Crystals that contain arsenic: mean nearest-neighbour distance and bulk modulus

This page collects calculated mean nearest-neighbour distance and bulk modulus for 13 crystals that contain arsenic. The calculations were carried out in UPET 0.3.1 at the PET-MAD-S 1.6 level.

| crystal | mean nearest-neighbour distance (Å) | bulk modulus (GPa) |
|---|---|---|
| Na4Au2SbAs (Amm2) | 2.8259 | 25.97 |
| Zn2AsI (P3m1) | 2.4755 | 29.85 |
| Ca2As (I4/mmm) | 3.0043 | 44.71 |
| GaIn5Sb3AsP2 (Pm) | 2.6142 | 51.81 |
| Al3Ga3BiSb3As2 (Cm) | 2.5538 | 54.06 |
| AlGa2SbAs2 (Imm2) | 2.5042 | 60.01 |
| Al3GaSb2AsP (Pm) | 2.4765 | 61.05 |
| In4AsP3 (P-43m) | 2.5715 | 62.29 |
| Ga2AsP (P-4m2) | 2.3955 | 69.35 |
| Al2AsP (P-4m2) | 2.4038 | 72.53 |
| Zn3AsP (Cmme) | 2.4632 | 73.04 |
| TaNbMo2As4 (P-1) | 2.5468 | 139.57 |
| B5As3N2 (Imm2) | 1.7561 | 193.61 |

The largest mean nearest-neighbour distance in the table is found for Ca2As (3.0043 Å), the smallest for B5As3N2 (1.7561 Å). When the crystals are compared by mean nearest-neighbour distance, those with the larger values are mostly found to have a lower bulk modulus. An exception is found for In4AsP3 and Zn2AsI: the mean nearest-neighbour distance of In4AsP3 is larger (2.5715 Å against 2.4755 Å), yet its bulk modulus is higher (62.29 GPa against 29.85 GPa). For TaNbMo2As4 and Ga2AsP, too, the tendency does not hold. The mean nearest-neighbour distance of TaNbMo2As4 is larger (2.5468 Å against 2.3955 Å), but a bulk modulus of 139.57 GPa is calculated for TaNbMo2As4, which is higher than the 69.35 GPa obtained for Ga2AsP. A nearly equal mean nearest-neighbour distance (2.5715 Å and 2.5468 Å) does not imply a similar bulk modulus, as is seen for In4AsP3 and TaNbMo2As4, with 62.29 GPa and 139.57 GPa.